Band gap and longitudinal speed of sound computed for crystals that contain oxygen

The table lists band gap and longitudinal speed of sound for 6 crystals that contain oxygen, calculated with r2SCAN in VASP 6.6.1.

| crystal | structure | band gap (eV) | longitudinal speed of sound (km/s) |
|---|---|---|---|
| AgO | P4_2/mmc | 0.00 | 4.298 |
| Cu2O | Pn-3m | 0.77 | 4.727 |
| SrSnO3 | cubic perovskite | 2.13 | 6.937 |
| MgVO3 | Cmcm | 1.76 | 7.607 |
| AlIn3O4 | Amm2 | 1.76 | 5.084 |
| SiO2 | Pa-3 | 5.35 | 12.201 |

In general, where the longitudinal speed of sound is higher, the band gap is larger too. MgVO3 and SrSnO3 deviate from this tendency. MgVO3 has the higher longitudinal speed of sound of the two (7.607 km/s against 6.937 km/s), yet its band gap is smaller than that of SrSnO3 (1.76 eV against 2.13 eV). The largest band gap in the table belongs to SiO2 (5.35 eV), the smallest to AgO (0.00 eV).